Fermi velocity and degree of spin polarisation near the Fermi level of crystals of space group P2/m

Each row is one of 11 crystals of space group P2/m, with its Fermi velocity and degree of spin polarisation near the Fermi level as calculated with PBE in FLEUR MaX-R8.1. One thing to keep in mind is that the structures were relaxed beforehand with a different method, PBEsol.

```json
[
  {"crystal": "FeNiPtIr", "mean Fermi velocity (×10⁵ m/s)": 3.426, "degree of spin polarisation (%)": 27.46},
  {"crystal": "FeCo2Pd", "mean Fermi velocity (×10⁵ m/s)": 3.085, "degree of spin polarisation (%)": 67.58},
  {"crystal": "CoNiPt2", "mean Fermi velocity (×10⁵ m/s)": 3.052, "degree of spin polarisation (%)": 67.34},
  {"crystal": "FeNi2Pt", "mean Fermi velocity (×10⁵ m/s)": 2.881, "degree of spin polarisation (%)": 63.76},
  {"crystal": "MnFe3", "mean Fermi velocity (×10⁵ m/s)": 2.721, "degree of spin polarisation (%)": 43.33},
  {"crystal": "Fe2NiIr", "mean Fermi velocity (×10⁵ m/s)": 2.649, "degree of spin polarisation (%)": 0.75},
  {"crystal": "CoNi2Pt", "mean Fermi velocity (×10⁵ m/s)": 2.630, "degree of spin polarisation (%)": 69.14},
  {"crystal": "CoNiPd2", "mean Fermi velocity (×10⁵ m/s)": 2.512, "degree of spin polarisation (%)": 77.14},
  {"crystal": "MnFeNiPt", "mean Fermi velocity (×10⁵ m/s)": 2.510, "degree of spin polarisation (%)": 1.07},
  {"crystal": "Fe2NiRu", "mean Fermi velocity (×10⁵ m/s)": 2.497, "degree of spin polarisation (%)": 5.86},
  {"crystal": "CoNi2Cu", "mean Fermi velocity (×10⁵ m/s)": 2.415, "degree of spin polarisation (%)": 71.82}
]
```

Of all the crystals here, CoNiPd2 gives the highest degree of spin polarisation near the Fermi level, 77.14 %, and Fe2NiIr the lowest degree of spin polarisation near the Fermi level, 0.75 %. As for degree of spin polarisation near the Fermi level and Fermi velocity, I can't see a clear link between them in these numbers. If we take just the 5 crystals that contain cobalt, their degree of spin polarisation near the Fermi level averages 70.60 %, against 23.70 % for the other crystals.